The table below lists the maximum gap near the Fermi level, change in volume per atom and distance to the site's neighbours of 6 point defects in crystals that contain magnesium, calculated with PBEsol+D3(BJ) in SIESTA.

| crystal | crystal structure | defect | max. gap near the Fermi level (eV) | change in volume (%) | mean distance to neighbours (Å) |
|---|---|---|---|---|---|
| Mg4Te3Se | P-4m2 | P-doped, cell of 32 atoms | 2.08 | -0.602 | 2.53 |
| MgCl2 | R-3m | 6.25% Se, +2% biaxial strain in the (0001) plane | 3.81 | -0.332 | 2.59 |
| MgZn4O5 | Cm | Al-doped, cell of 30 atoms | 1.28 | -0.133 | 1.80 |
| MgZnO2 | P-4m2 | Al-doped, cell of 32 atoms | 1.94 | 0.024 | 1.81 |
| Mg3P2 | Pn-3m | 6.25% Se | 0.75 | 0.431 | 2.78 |
| MgZnSn2O6 | R3 | Ga-doped, cell of 40 atoms | 1.53 | 0.630 | 1.99 |

- MgCl2 with 6.25% Se has the largest maximum gap near the Fermi level in the table, 3.81 eV, and Mg3P2 with 6.25% Se the smallest, 0.75 eV.
- As a rule, a larger change in volume per atom goes with a smaller maximum gap near the Fermi level in this table, with some exceptions.
- This does not hold for MgCl2 with 6.25% Se and P-doped Mg4Te3Se. Although MgCl2 with 6.25% Se has a larger change in volume per atom, -0.332 % against -0.602 %, its maximum gap near the Fermi level of 3.81 eV is larger than the 2.08 eV of P-doped Mg4Te3Se.